## Band gap and effective electron mass of crystals that contain zirconium

Each row gives one of 8 crystals that contain zirconium. The columns hold the band gap and effective electron mass, as calculated with PBE in CP2K. The geometries used here come from an earlier relaxation with PBEsol.

```
crystal     structure  band gap (eV)  electron mass (mₑ)
PbZrO3           Pnma            2.6               0.379
BaZrSnPbO6       Pmmm            3.1               0.421
ZrHf3O8            P1            4.0               1.376
MgZrHfO5         Amm2            4.6               1.855
Sr2ZrHfO6        Pmna            3.7               0.614
Sr3Zr2TiO9       Cmmm            2.6               0.666
Mg2ZrPbO6       Fm-3m            0.6               0.233
ZrHfPb2O6        I4mm            2.2               0.309
```

MgZrHfO5 has the largest effective electron mass in the table, at 1.855 mₑ. Mg2ZrPbO6 has the smallest, at 0.233 mₑ. In this table, the band gap tends to be larger where the effective electron mass is larger.

Sr3Zr2TiO9 and BaZrSnPbO6 do not fit the tendency. The effective electron mass is 0.666 mₑ for Sr3Zr2TiO9 and 0.421 mₑ for BaZrSnPbO6. The band gap is 2.6 eV for Sr3Zr2TiO9 and 3.1 eV for BaZrSnPbO6, so the band gap of Sr3Zr2TiO9 is smaller. The mean effective electron mass is 0.336 mₑ for the 4 crystals that contain lead. It is 1.128 mₑ for the remaining ones. As a rule, PBE underestimates band gaps compared with measurement.